Calculated maximum shift of a host atom, outward shift of the neighbours and maximum gap near the Fermi level of point defects in crystals that contain indium

This table holds calculated maximum shift of a host atom, outward shift of the neighbours and maximum gap near the Fermi level for 19 point defects in crystals that contain indium. The calculations used r2SCAN and were run in the unnamed code.

```
crystal     crystal structure                                                      defect  max. shift of a host atom (Å)  mean outward shift of neighbours (Å)  max. gap near the Fermi level (eV)
GaInP2                   P3m1  In-on-P antisite (next to 3 Ga and 1 In), cell of 36 atoms                           0.20                                  0.18                                 0.5
AlGa2InO6                  R3                         In-on-Al antisite, cell of 40 atoms                           0.23                                  0.17                                 3.3
AgInTe2                 P-4m2                                Te vacancy, cell of 31 atoms                           0.69                                  0.05                                 0.4
ScInN2                   R-3m         N vacancy (next to 3 In and 3 Sc), cell of 31 atoms                           0.09                                  0.04                                 1.1
MgIn2S4                spinel                         In-on-Mg antisite, cell of 28 atoms                           0.05                                  0.03                                 1.9
YAlIn2O6                   R3                   O vacancy (site 2 of 2), cell of 39 atoms                           0.26                                  0.02                                 2.2
Sc2GaInO6                  Cm           Ga-on-Sc antisite (site 2 of 2), cell of 30 atoms                           0.33                                 -0.04                                 3.5
AlGaIn2N4                 I-4                         Al-on-Ga antisite, cell of 32 atoms                           0.05                                 -0.05                                 1.4
Al2GaInO6                  R3                         Al-on-Ga antisite, cell of 40 atoms                           0.06                                 -0.05                                 4.0
Ti2InPt2Sb              I-42d                                Pt vacancy, cell of 23 atoms                           0.20                                 -0.10                                 0.4
Ga2In2AsP3               Cmm2                   P vacancy (site 2 of 2), cell of 31 atoms                           0.50                                 -0.12                                 0.5
AlInP2                   P3m1                  In vacancy (site 1 of 2), cell of 31 atoms                           0.26                                 -0.16                                 1.3
NaSrIn3P4               P-43m                          P-on-In antisite, cell of 36 atoms                           0.20                                 -0.19                                 0.3
Al2InSb3                   Cm                  In vacancy (site 2 of 2), cell of 23 atoms                           0.31                                 -0.22                                 0.9
Ga3InAs4                P-43m                                As vacancy, cell of 31 atoms                           0.93                                 -0.24                                 0.6
ScInSi2O7                  C2                   O vacancy (site 3 of 4), cell of 32 atoms                           0.33                                 -0.33                                 3.6
AlInAsP                  P3m1                                In vacancy, cell of 35 atoms                           0.45                                 -0.33                                 1.1
GaIn5Se6                    –           In vacancy (site 4 of 5), sheet, cell of 35 atoms                           0.99                                 -0.64                                 1.6
Al3In4Sb7                  Cm                  Sb vacancy (site 3 of 7), cell of 41 atoms                           3.03                                 -0.66                                 0.5
```

No clear link between the maximum shift of a host atom and the maximum gap near the Fermi level is seen here.